Computed Debye temperature, elastic constant C33, mean nearest-neighbour distance and maximum zone-centre phonon frequency without LO shift of crystals of space group I4/mmm

The table lists 6 crystals of space group I4/mmm. For each one it gives the Debye temperature, elastic constant C33, mean nearest-neighbour distance and maximum zone-centre phonon frequency without LO shift. All values were calculated with PBEsol in VASP 6.6.1.

| crystal | elastic Debye temperature (K) | C33 (GPa) | mean nearest-neighbour distance (Å) | max. phonon at Γ, no LO shift (cm⁻¹) |
|---|---|---|---|---|
| YCo2B2 | 608.7 | 200.77 | 2.16 | 612.2 |
| SrCu2Se2 | 239.7 | 117.37 | 2.63 | 187.3 |
| Ti3Pd2 | 349.8 | 181.69 | 2.64 | 263.9 |
| Sr2WO4 | 435.9 | 249.39 | 2.12 | 732.8 |
| LaPd2Ge2 | 279.1 | 176.77 | 2.67 | 228.7 |
| Sn4PbTe4Se | 212.1 | 132.33 | 3.08 | 118.1 |

Sr2WO4 has the highest elastic constant C33 in the table, at 249.39 GPa. SrCu2Se2 has the lowest, at 117.37 GPa. In most cases, the crystal with the higher maximum zone-centre phonon frequency without LO shift also has the higher elastic constant C33. SrCu2Se2 and Sn4PbTe4Se go against the trend. The maximum zone-centre phonon frequency without LO shift is 187.3 cm⁻¹ for SrCu2Se2 and 118.1 cm⁻¹ for Sn4PbTe4Se. But the elastic constant C33 is 117.37 GPa for SrCu2Se2 and 132.33 GPa for Sn4PbTe4Se, so it is lower for SrCu2Se2.